VASP calculations at the r2SCAN+D3(BJ) level gave the densities of states near the Fermi level of the 6 crystals of space group R-3m listed here. Structure relaxation was done separately, with PBE. No calculation enters the mean atomic mass, which follows from the formula.

```
crystal	mean atomic mass (u)	DOS within 0.2 eV of the Fermi level (states/eV per atom)
In	115	0.38
InCu	89	0.36
AlCu	45	0.31
Li4Cd2SnPb	72	0.31
Li4In2SnPb	73	0.30
Al3Cu2	42	0.30
```

Density of states near the Fermi level and mean atomic mass mostly rise together here. AlCu runs against this: its density of states near the Fermi level is higher than that of Li4In2SnPb (0.31 states/eV per atom against 0.30 states/eV per atom), but its mean atomic mass is lower (45 u against 73 u).